### Mean nearest-neighbour distance and surface energy across films with (110) faces

Each of the 13 films with (110) faces below appears with its mean nearest-neighbour distance and surface energy. The values come from calculations with MACE-MPA-0 in MACE.

```
crystal        crystal structure    film  mean nearest-neighbour distance (Å)  surface energy (J/m²)
InSb(110)            zinc blende   4.7 Å                                 2.83                   0.33
CdAgSb(110)         half-Heusler   9.3 Å                                 2.86                   0.46
MgZnO2(110)               P4/mmm   8.6 Å                                 2.14                   0.68
HfO2(110)               P4_2/mnm   6.9 Å                                 2.00                   0.73
KTi2AlO6(110)               Amm2   6.4 Å                                 1.85                   0.99
ZnFeNi2(110)                Pmmm   4.1 Å                                 2.41                   1.49
HfCo(110)              CsCl type  11.0 Å                                 2.64                   1.64
VNiPt(110)                  Pmmm   4.3 Å                                 2.43                   1.73
FeCo2Pt(110)                Pmmm   8.4 Å                                 2.49                   1.79
FeRh(110)              CsCl type   8.5 Å                                 2.58                   1.85
HfPtSi(110)                 Pnma   5.0 Å                                 2.53                   1.88
MnFeNiPt(110)               P4mm   5.7 Å                                 2.53                   1.90
Nb(110)                      bcc  14.0 Å                                 2.87                   2.05
```

The mean nearest-neighbour distance ranges from 1.85 Å for KTi2AlO6(110) to 2.87 Å for Nb(110). We find no clear connection between the mean nearest-neighbour distance and the surface energy among these crystals. InSb(110) and Nb(110) have nearly the same mean nearest-neighbour distance, 2.83 Å and 2.87 Å, but their surface energy differs clearly: 0.33 J/m² against 2.05 J/m².